## Calculated change in volume per atom, distance to the site's neighbours, maximum gap near the Fermi level and substitution energy for point defects in crystals that contain oxygen

The table below gives the change in volume per atom, distance to the site's neighbours, maximum gap near the Fermi level and substitution energy of 8 point defects in crystals that contain oxygen, calculated with PBE in VASP 6.6.1.

```
crystal,crystal structure,defect,change in volume (%),mean distance to neighbours (Å),max. gap near the Fermi level (eV),substitution energy (eV)
MgZnO2,P-4m2,"La-doped, +2% biaxial strain in the (001) plane, cell of 32 atoms",4.100,2.2760,1.87,-0.03
SrTiO3,P4mm,"Bi-doped, cell of 30 atoms",6.616,2.1779,1.20,8.36
CoCO3,R-3c,"Ni-doped, cell of 40 atoms",-0.425,2.1014,0.47,-0.08
AlAgO2,R-3m,"Sc-doped, cell of 28 atoms",3.250,2.0987,1.54,-0.76
BaTiO3,R3m,"Ta-doped, cell of 35 atoms",-1.406,2.0140,2.03,0.65
MgTa2O6,P4_2/mnm,"Mo-doped, cell of 36 atoms",-0.498,1.9909,1.64,3.85
W3MoO12,P4,"Nb-doped, cell of 32 atoms",2.687,1.9351,0.25,-0.01
ZnGeO3,R-3,"B-doped, cell of 40 atoms",1.714,1.4160,1.91,0.53
```

The highest substitution energy in the table belongs to Bi-doped SrTiO3, at 8.36 eV, and the lowest to Sc-doped AlAgO2, at −0.76 eV. For this set of crystals, substitution energy and maximum gap near the Fermi level appear to be unrelated. The defect energies assume neutral defects and atoms exchanged with the pure elements.